# Crystals of space group Pmn2_1: bulk modulus, mean nearest-neighbour distance and density

For 15 crystals of space group Pmn2_1, we calculated bulk modulus, mean nearest-neighbour distance and density with MACE-MPA-0 in MACE. The results are in the table.

\begin{tabular}{lrrr}
\hline
crystal & bulk modulus (GPa) & mean nearest-neighbour distance (Å) & density (g/cm³) \\
\hline
CdTeO4 & 41 & 1.915 & 5.464 \\
Co2W2BP & 331 & 2.233 & 13.200 \\
AlCo2Sb & 135 & 2.478 & 7.778 \\
NiPdSi2 & 159 & 2.356 & 6.814 \\
TaNiSi2 & 214 & 2.430 & 9.407 \\
CoAgSn2 & 66 & 2.638 & 8.364 \\
CoPtSi2 & 192 & 2.342 & 9.531 \\
TaIrO4 & 213 & 1.984 & 10.389 \\
Al2PCl & 21 & 2.251 & 1.832 \\
Pb2SeS & 39 & 2.991 & 7.542 \\
FeCoAs2 & 147 & 2.310 & 8.210 \\
PtIrSi2 & 213 & 2.426 & 12.386 \\
ScVAlAs & 104 & 2.551 & 4.918 \\
VFeAs2 & 117 & 2.408 & 7.325 \\
NiCu2Sn & 126 & 2.592 & 9.145 \\
\hline
\end{tabular}

In most cases, the crystal with the higher bulk modulus also has the higher density. NiPdSi2 is an exception. Its bulk modulus is higher than that of CoAgSn2 (159 GPa against 66 GPa), but its density is lower (6.814 g/cm³ against 8.364 g/cm³). This also happens for ScVAlAs and Pb2SeS. ScVAlAs has the higher bulk modulus, 104 GPa compared with 39 GPa. Still, the density of ScVAlAs is lower, 4.918 g/cm³ compared with 7.542 g/cm³. The highest bulk modulus is found for Co2W2BP (331 GPa), the lowest bulk modulus for Al2PCl (21 GPa).